Crystals with the spinel structure: band gap and net spin moment per atom

We list below the band gap and net spin moment per atom of 6 crystals with the spinel structure. None of these numbers is measured: all come from PBE calculations run in Quantum ESPRESSO 7.5.

| crystal | band gap (eV) | net moment per atom (μB) |
|---|---|---|
| Cr2NiO4 | 0.000 | 0.57 |
| Mn2ZnSe4 | 0.000 | 1.13 |
| Sc2FeSe4 | 0.000 | 0.57 |
| MnIn2O4 | 0.253 | 0.00 |
| MnGa2O4 | 0.892 | 0.00 |
| MnAl2O4 | 2.293 | 0.00 |

If we compare two crystals, the one with the larger band gap will in most cases have the smaller net spin moment per atom. The series MnAl2O4 2.293 eV, MnGa2O4 0.892 eV, MnIn2O4 0.253 eV differs in one element only, taken from successive rows of one group. The band gap falls at every step.